# Calculated density, minimum direct gap and mean nearest-neighbour distance of crystals of two elements

We calculated the density, minimum direct gap and mean nearest-neighbour distance of 21 crystals of two elements with PBEsol, using SIESTA, and collected the results in the table below. The mean atomic mass is set by the formula alone, not by the calculations.

```
crystal  structure  mean atomic mass (u)  density (g/cm³)  minimum direct gap (eV)  mean nearest-neighbour distance (Å)
BaTe     rock salt                   132            5.259                    2.308                               3.4712
TlBr     CsCl type                   142            7.822                    1.623                               3.3969
KBr      rock salt                    60            2.815                    4.465                               3.2740
CaBr2     fluorite                    67            3.780                    4.113                               3.0551
Li3Bi        Fm-3m                    57            5.107                    0.972                               2.8951
Lu2Se3        Immm                   117            7.390                    1.675                               2.7729
MgSe           R3m                    52            3.214                    2.618                               2.5866
LiCl     rock salt                    21            2.130                    6.526                               2.5470
MgS            R3m                    28            2.028                    3.344                               2.4642
Si7Sn         Pmm2                    39            2.986                    0.320                               2.3915
Si3Ge2        C2/m                    46            3.555                    0.786                               2.3860
Si2Ge         Imma                    43            3.366                    0.879                               2.3782
AlP           R-3m                    29            2.267                    0.641                               2.3131
PtS       P4_2/mmc                   114           10.262                    0.283                               2.3124
YF3      ReO3 type                    36            2.970                    7.958                               2.1683
HfO2          Pa-3                    70           10.347                    4.379                               2.0950
HfO2        P3_221                    70            4.826                    4.699                               1.9365
Ta2O5         Cmmm                    63            7.614                    2.695                               1.9336
Nb2O5         Pmmn                    38            4.528                    2.694                               1.8713
TiO2          C2/m                    27            3.721                    2.951                               1.8538
GeN2          Pa-3                    34            6.376                    2.741                               1.6439
```

There is no obvious link between the density and the minimum direct gap here. The range of minimum direct gap runs from 0.283 eV for PtS up to 7.958 eV for YF3. Si7Sn and YF3 are almost level in density, at 2.986 g/cm³ and 2.970 g/cm³. In minimum direct gap they are well apart, at 0.320 eV and 7.958 eV. In the table, 3 crystals contain silicon. Their mean minimum direct gap is 0.662 eV, compared with 3.149 eV for the rest.